**Density of states near the Fermi level and formation energy in a set of crystals that contain niobium**

The table below lists the density of states near the Fermi level and formation energy of 7 crystals that contain niobium, all calculated with r2SCAN+D3(BJ) in the unnamed plane-wave code.

| crystal | DOS within 0.2 eV of the Fermi level (states/eV per atom) | formation energy (eV/atom) |
|---|---|---|
| Nb2CuRu (Cmmm) | 0.8 | −0.07 |
| TiNbAsC (P4/mmm) | 0.5 | −0.34 |
| TiNbSi3Ge (C2) | 0.2 | −0.53 |
| Ti3NbSi4 (Pmmm) | 0.5 | −0.54 |
| TiNbPC (P4/mmm) | 0.5 | −0.69 |
| TaNbC2 (P4/mmm) | 0.3 | −0.73 |
| TiNbSe (P4/nmm) | 0.6 | −0.87 |

Between the formation energy and the density of states near the Fermi level there is no clear relation in this table. A close match in formation energy does not guarantee one in density of states near the Fermi level. TiNbSi3Ge and Ti3NbSi4, at −0.53 eV/atom and −0.54 eV/atom, have densities of states near the Fermi level of 0.2 states/eV per atom and 0.5 states/eV per atom. The highest formation energy in the table belongs to Nb2CuRu, at −0.07 eV/atom, and the lowest to TiNbSe, at −0.87 eV/atom.